The maximum atomic spin moment, formation energy and volume per atom of crystals that contain vanadium

This table brings together 7 crystals that contain vanadium and their maximum atomic spin moment, formation energy and volume per atom. The numbers come from PBEsol calculations run in the unnamed plane-wave code. The mean atomic mass is not a result of the calculations. It follows directly from the formula.

| crystal | structure | max. spin moment of an atom (μB) | formation energy (eV/atom) | mean atomic mass (u) | volume per atom (Å³) |
|---|---|---|---|---|---|
| TiNbV2O8 | Cmmm | 1.0 | -2.66 | 30.89 | 10.4 |
| Ba2VCrO6 | P4/mmm | 1.7 | -2.62 | 47.36 | 11.8 |
| Mg3VO4 | Pm-3m | 2.0 | -2.47 | 23.48 | 9.4 |
| Nb2VMoO8 | Cmm2 | 1.1 | -2.43 | 38.39 | 11.0 |
| Ti3VO8 | P6_3mc | 0.6 | -2.84 | 26.88 | 10.9 |
| TaNb2VO8 | Cmm2 | 1.5 | -2.62 | 45.47 | 11.3 |
| TiVO4 | P2_12_12_1 | 0.8 | -2.76 | 27.13 | 10.3 |

No crystal here goes above the maximum atomic spin moment of Mg3VO4, which is 2.0 μB, or below that of Ti3VO8, which is 0.6 μB. As a rule of thumb, the formation energy tends to be higher where the maximum atomic spin moment is larger. There are exceptions. Not every crystal fits, though. Ba2VCrO6 has a larger maximum atomic spin moment than Nb2VMoO8 (1.7 μB against 1.1 μB), yet a lower formation energy (-2.62 eV/atom against -2.43 eV/atom). The 3 crystals that contain titanium have a mean maximum atomic spin moment of 0.8 μB. The others average 1.6 μB.

These results do not show whether each crystal can be made. Some of them exist only on paper so far.